**Computed mean nearest-neighbour distance and electron affinity for a set of films with (001) faces**

The table lists the mean nearest-neighbour distance and electron affinity of 7 films with (001) faces, calculated with PBE in Quantum ESPRESSO.

| crystal | crystal structure | film | mean nearest-neighbour distance (Å) | electron affinity (eV) |
|---|---|---|---|---|
| PbF2(001) | Pnma | 11.7 Å | 2.397 | 2.151 |
| PbS(001) | rock salt | 6.0 Å | 2.700 | 2.845 |
| ZnO(001) | rock salt | 10.8 Å | 2.154 | 4.448 |
| Ti3Se2O4(001) | – | 7 Å, Se at the surface | 2.045 | 5.447 |
| Ga2O3(001) | C2/m | 5.7 Å | 1.853 | 5.471 |
| GeO2(001) | Pa-3 | 9.5 Å | 1.816 | 5.513 |
| ZnSn2O5(001) | Cmcm | 5.2 Å | 1.983 | 6.064 |

The largest mean nearest-neighbour distance in the set belonged to PbS(001), at 2.700 Å, while GeO2(001) had the smallest mean nearest-neighbour distance, at 1.816 Å. Crystals with a larger mean nearest-neighbour distance generally had a smaller electron affinity, although the trend was not strict. The trend was broken by PbS(001) and PbF2(001): although the mean nearest-neighbour distance was larger for PbS(001) (2.700 Å) than for PbF2(001) (2.397 Å), the electron affinity of PbS(001) was larger, at 2.845 eV against 2.151 eV.